Table of band gaps for crystals of space group I-4 that contain oxygen

For 9 crystals of space group I-4 that contain oxygen, band gaps were computed with HSE06@PBE, using GPAW 26.7.0, and are collected below. Structures were relaxed beforehand with PBEsol. Unlike the other columns, the mean atomic mass was not obtained from the calculations. It follows from the formula.

```
crystal	mean atomic mass (u)	band gap (eV)
AlAsO4	28	6.378
SnSiO4	35	5.065
YNbGe2O8	38	4.929
BBiO4	47	2.541
NaAgRe2O8	53	4.078
NaLaAu4O8	77	3.235
KLaAu4O8	78	3.212
RbLaAu4O8	81	3.146
CsLaAu4O8	85	2.942
```

Range of band gap: from 2.541 eV for BBiO4 up to 6.378 eV for AlAsO4. Crystals with a higher mean atomic mass tend to have a smaller band gap, though not in every case. Not every pair follows the tendency. The mean atomic mass of KLaAu4O8 is higher than that of BBiO4 (78 u versus 47 u), while its band gap of 3.212 eV is larger than the 2.541 eV of BBiO4.